### Computed minimum direct gap, electron affinity and ionisation energy of films with (001) faces

Here we turn to 10 films with (001) faces. Their minimum direct gap, electron affinity and ionisation energy, as listed in the table, come from calculations with PBE performed in CP2K 2026.2. For the structures themselves, a prior relaxation with PBEsol was used.

| crystal | crystal structure | film | minimum direct gap (eV) | electron affinity (eV) | ionisation energy (eV) |
|---|---|---|---|---|---|
| SnO2(001) | Pa-3 | 5.1 Å | 1.10 | 6.43 | 7.5 |
| SiO2(001) | P4_32_12 | 8.8 Å | 3.60 | 4.56 | 8.1 |
| HfSe2(001) | P2_1/c | 9.7 Å | 1.10 | 4.24 | 5.2 |
| MoPbO4(001) | I4_1/a | 6.0 Å | 3.18 | 4.11 | 7.1 |
| NbAlO4(001) | C2/m | 18.5 Å | 3.32 | 3.68 | 6.9 |
| Na3PSeS3(001) | – | 14 Å, Se at the surface | 2.18 | 3.60 | 5.8 |
| Ti2GeO6(001) | C2 | 5.9 Å | 3.37 | 3.59 | 6.9 |
| MgS(001) | – | 10 Å, Mg at the surface | 3.27 | 3.10 | 5.9 |
| ScGaN2(001) | Fd-3m | 10.9 Å | 1.65 | 2.93 | 4.3 |
| SrHfO3(001) | Pnma | 11.5 Å | 3.81 | 1.91 | 5.7 |

- The electron affinity ranges from 1.91 eV for SrHfO3(001) to 6.43 eV for SnO2(001).
- A higher ionisation energy generally goes along with a larger electron affinity in this table.
- A comparison of Ti2GeO6(001) with HfSe2(001) runs the other way. With 6.9 eV against 5.2 eV, the ionisation energy of Ti2GeO6(001) is higher, while its electron affinity, 3.59 eV against 4.24 eV, is smaller.